The table lists 13 crystals of space group I-42m that contain phosphorus. For each one it gives the elastic constant C12 and Young's modulus. All values were calculated with PET-OMat-S in UPET.

| crystal | C12 (GPa) | Young's modulus (GPa) |
|---|---|---|
| B4AsP3 | 66.6 | 315.7 |
| Cr3P | 204.7 | 256.5 |
| Re3P | 244.4 | 240.1 |
| AlFe6PN2 | 114.2 | 196.7 |
| Nb3P | 172.4 | 183.2 |
| BeAl2SiP4 | 56.0 | 139.2 |
| Li3PO4 | 35.3 | 108.1 |
| Al4As3P | 52.0 | 103.3 |
| In2CdSnP4 | 43.0 | 79.2 |
| In4As3P | 38.1 | 69.9 |
| NaAg2PS4 | 34.1 | 41.4 |
| LiAg2PS4 | 32.4 | 38.7 |
| Ag3PTe4 | 37.0 | 31.2 |

As a rule, a higher Young's modulus comes with a higher elastic constant C12. There may be exceptions. Take B4AsP3 and Re3P. The Young's modulus of B4AsP3 is higher (315.7 GPa vs. 240.1 GPa), but its elastic constant C12 is lower (66.6 GPa vs. 244.4 GPa). This goes against the trend.